Table contents: density of states near the Fermi level and substitution energy of 14 indium-doped crystals, from r2SCAN calculations performed with VASP.

```json
[
  {"crystal": "PdSe2", "crystal structure": "Pa-3", "defect": "In-doped, cell of 24 atoms", "DOS within 0.4 eV of the Fermi level (states/eV per atom)": 0.5, "substitution energy (eV)": -0.051},
  {"crystal": "Y3Pt4", "crystal structure": "R-3", "defect": "In-doped, cell of 28 atoms", "DOS within 0.4 eV of the Fermi level (states/eV per atom)": 0.5, "substitution energy (eV)": 2.314},
  {"crystal": "CaHg", "crystal structure": "CsCl type", "defect": "In-doped, cell of 32 atoms", "DOS within 0.4 eV of the Fermi level (states/eV per atom)": 0.6, "substitution energy (eV)": 0.048},
  {"crystal": "Co2NiS4", "crystal structure": "spinel", "defect": "In-doped, cell of 28 atoms", "DOS within 0.4 eV of the Fermi level (states/eV per atom)": 0.5, "substitution energy (eV)": 0.260},
  {"crystal": "Li2Si", "crystal structure": "R-3m", "defect": "In-doped, cell of 24 atoms", "DOS within 0.4 eV of the Fermi level (states/eV per atom)": 0.2, "substitution energy (eV)": 0.280},
  {"crystal": "PdTe", "crystal structure": "NiAs type", "defect": "In-doped, cell of 32 atoms", "DOS within 0.4 eV of the Fermi level (states/eV per atom)": 0.5, "substitution energy (eV)": 0.592},
  {"crystal": "SrHg", "crystal structure": "CsCl type", "defect": "In-doped, cell of 32 atoms", "DOS within 0.4 eV of the Fermi level (states/eV per atom)": 0.6, "substitution energy (eV)": 0.058},
  {"crystal": "Ti5Ga4", "crystal structure": "P6_3/mcm", "defect": "In-doped, cell of 36 atoms", "DOS within 0.4 eV of the Fermi level (states/eV per atom)": 0.9, "substitution energy (eV)": 0.539},
  {"crystal": "CaPt2", "crystal structure": "cubic Laves", "defect": "In-doped, cell of 24 atoms", "DOS within 0.4 eV of the Fermi level (states/eV per atom)": 0.5, "substitution energy (eV)": 0.463},
  {"crystal": "IrO2", "crystal structure": "Pa-3", "defect": "In-doped, cell of 24 atoms", "DOS within 0.4 eV of the Fermi level (states/eV per atom)": 0.6, "substitution energy (eV)": -1.575},
  {"crystal": "ScAl", "crystal structure": "CsCl type", "defect": "In-doped, cell of 32 atoms", "DOS within 0.4 eV of the Fermi level (states/eV per atom)": 0.5, "substitution energy (eV)": 0.103},
  {"crystal": "Zr3Au", "crystal structure": "Pm-3n", "defect": "In-doped, cell of 32 atoms", "DOS within 0.4 eV of the Fermi level (states/eV per atom)": 0.9, "substitution energy (eV)": 0.322},
  {"crystal": "Al5Mo", "crystal structure": "P6_322", "defect": "In-doped, cell of 36 atoms", "DOS within 0.4 eV of the Fermi level (states/eV per atom)": 0.2, "substitution energy (eV)": 1.205},
  {"crystal": "Li2CdAu", "crystal structure": "Heusler", "defect": "In-doped, cell of 32 atoms", "DOS within 0.4 eV of the Fermi level (states/eV per atom)": 0.3, "substitution energy (eV)": -0.131}
]
```

Within this table, substitution energy does not follow density of states near the Fermi level in any evident way. The highest substitution energy is found for In-doped Y3Pt4, the lowest substitution energy for In-doped IrO2. All defects are neutral, and their energies refer to exchange of atoms with the pure elements.